This section reports calculated values of the mean nearest-neighbour distance, density and maximum atomic spin moment for 10 crystals that contain tantalum. All calculations were carried out in VASP at the PBE level.

| crystal | structure | mean nearest-neighbour distance (Å) | density (g/cm³) | max. spin moment of an atom (μB) |
|---|---|---|---|---|
| TaOsP2O8 | I-4 | 1.690 | 7.627 | 3.29 |
| TaV3O8 | C2/m | 1.964 | 6.030 | 1.36 |
| TiTaO4 | Pmn2_1 | 1.977 | 7.064 | 0.42 |
| TaVO4 | I4_1md | 1.985 | 7.287 | 1.79 |
| TaNbV2O8 | C222 | 1.990 | 5.605 | 1.77 |
| Ta5Cr3Al2C6 | P3m1 | 2.225 | 10.281 | 1.80 |
| Ta4Co7Ge6 | Im-3m | 2.489 | 11.306 | 0.63 |
| Ta4FeTe4Se4 | F-43m | 2.560 | 8.108 | 3.03 |
| TaMnZnAl9 | P-6m2 | 2.657 | 4.582 | 1.86 |
| Ta2CoW | Heusler | 2.744 | 15.787 | 1.05 |

No clear relation between density and maximum atomic spin moment can be seen in this table.

It is usual for PBE to give slightly larger volumes than measurement, and therefore slightly lower densities.